Results for crystals of space group I-4: mean nearest-neighbour distance and density

Using VASP with PBE, we computed mean nearest-neighbour distance and density for 8 crystals of space group I-4. The values follow. The mean atomic mass is not a calculated result but follows from the formula.

| crystal | mean nearest-neighbour distance (Å) | density (g/cm³) | mean atomic mass (u) |
|---|---|---|---|
| CuSO4 | 1.57 | 3.2 | 27 |
| ScAsO4 | 1.75 | 2.2 | 31 |
| LiZnPS4 | 2.16 | 2.5 | 33 |
| AlGaCdS4 | 2.32 | 3.4 | 48 |
| GaInCu2S4 | 2.35 | 4.5 | 55 |
| GaInCu2Se4 | 2.47 | 5.4 | 78 |
| AlGaCu2Te4 | 2.62 | 5.4 | 92 |
| GaInCu2Te4 | 2.64 | 5.7 | 103 |

GaInCu2Te4 shows the highest density here (5.7 g/cm³), while ScAsO4 shows the lowest (2.2 g/cm³). Where the mean nearest-neighbour distance is larger, the density is usually higher too.

One case against the tendency is ScAsO4 versus CuSO4: mean nearest-neighbour distance 1.75 Å against 1.57 Å, but density 2.2 g/cm³ against 3.2 g/cm³, so the density of ScAsO4 is lower. For the 5 entries that contain gallium, the mean density comes to 4.9 g/cm³, compared with 2.6 g/cm³ for the rest.